Computed band gaps for crystals of space group Cm that contain selenium

The table below collects the band gaps for 10 crystals of space group Cm that contain selenium, computed with LDA in GPAW 26.7.0. These calculations start from structures relaxed earlier with another method, namely r2SCAN+rVV10. Unlike the other columns, the mean atomic mass follows from the formula alone.

```
crystal     mean atomic mass (u)  band gap (eV)
W4Te7Se                      142          0.795
GeSnPb6Se8                   129          0.177
Mo4Te5Se3                    105          0.551
Mo4Te5Se2S                   101          0.408
MoTeSe                       101          0.649
NbWSe4                        99          0.000
Mo4Te4Se3S                    97          0.517
Ge5Sn3Se8                     84          0.669
Ge7SnSe8                      79          0.751
ZrSn2Se3S3                    74          0.218
```

Nothing in the table has a band gap above that of W4Te7Se, 0.795 eV, or below that of NbWSe4, 0.000 eV. Here the band gap doesn't say much about the mean atomic mass, and the two don't line up in any clear way.